## Computed Young's modulus, mean nearest-neighbour distance and bulk modulus for crystals that contain silicon

Below are Young's modulus, mean nearest-neighbour distance and bulk modulus of 13 crystals that contain silicon, calculated with PET-OMAD-S using UPET 0.3.1.

| crystal | Young's modulus (GPa) | mean nearest-neighbour distance (Å) | bulk modulus (GPa) |
|---|---|---|---|
| Si5Ge3Sn4 (Cm) | 64.7 | 2.451 | 52 |
| Si8GeC (Imm2) | 143.5 | 2.245 | 99 |
| Si2GeSn3C6 (Cm) | 254.1 | 1.964 | 158 |
| Si3Ge4Pb (P3m1) | 85.2 | 2.439 | 64 |
| Ti3Mo3Si4 (Amm2) | 272.6 | 2.465 | 183 |
| Ni3IrSi8 (Pm-3m) | 152.9 | 2.352 | 161 |
| HfSi7C8 (Pm) | 297.2 | 1.898 | 198 |
| TaSiC2 (I-42d) | 188.3 | 1.950 | 210 |
| HfFeSi (Pnma) | 226.5 | 2.439 | 179 |
| SiGe5N8 (R-3m) | 441.0 | 1.905 | 240 |
| ZrNbSi2 (Pmc2_1) | 240.4 | 2.546 | 155 |
| Zr2Ta2SiC3 (R3m) | 235.8 | 2.287 | 199 |
| Si3Ge3N8 (R3) | 296.1 | 1.766 | 223 |

A larger mean nearest-neighbour distance usually goes with a lower bulk modulus. Ti3Mo3Si4 breaks the pattern relative to Si8GeC, with a larger mean nearest-neighbour distance (2.465 Å vs 2.245 Å) but a higher bulk modulus (183 GPa vs 99 GPa). The mean nearest-neighbour distance ranges from 1.766 Å for Si3Ge3N8 to 2.546 Å for ZrNbSi2.